Films that contain antimony: ionisation energy, minimum direct gap and electron affinity

The values of ionisation energy, minimum direct gap and electron affinity in the table come from HSE06@PBE calculations in GPAW 26.7.0 on 12 films that contain antimony. The crystal structures stem from an earlier PBEsol relaxation.

```
crystal            crystal structure                     film  ionisation energy (eV)  minimum direct gap (eV)  electron affinity (eV)
AlGa2SbAs2(100)               Pmn2_1                    4.1 Å                    5.56                     2.24                    3.37
Ca2SbBr(11-20)                 P-6m2                    5.3 Å                    4.57                     2.22                    2.46
Ca2SbCl(11-20)                  P3m1                   11.4 Å                    4.28                     1.88                    2.42
GaSb(11-20)                 wurtzite                    8.6 Å                    5.02                     1.81                    3.64
Al3SbAs2(11-20)                 P3m1                    8.3 Å                    5.45                     1.78                    3.98
B10Sb2P3N5(11-20)                  –   7 Å, Sb at the surface                    4.80                     1.64                    3.57
BiSbSe3(100)                    Pnma                   17.4 Å                    5.52                     1.49                    4.08
AlIn2Sb3(100)                  I-4m2                    9.1 Å                    4.90                     1.37                    3.65
Ga3SbAs2(100)                   Imm2                    6.2 Å                    5.15                     1.20                    4.49
In5Sb2P3(110)                      –  10 Å, Sb at the surface                    4.55                     1.07                    3.73
InAlSb2(110)                   I-42d                    6.7 Å                    5.03                     0.86                    4.45
IrSbTe(100)                   Pca2_1                   16.0 Å                    5.16                     0.82                    4.45
```

The table places Ga3SbAs2(100) at the top in electron affinity, with 4.49 eV, and Ca2SbCl(11-20) at the bottom, with 2.42 eV. Crystals with a larger minimum direct gap mostly have a smaller electron affinity.

One exception involves AlGa2SbAs2(100) and Ca2SbCl(11-20). The minimum direct gap of AlGa2SbAs2(100) is larger (2.24 eV against 1.88 eV), but its electron affinity is larger (3.37 eV against 2.42 eV). The minimum direct gap barely separates AlGa2SbAs2(100) (2.24 eV) from Ca2SbBr(11-20) (2.22 eV), yet their electron affinity differs clearly, at 3.37 eV and 2.46 eV.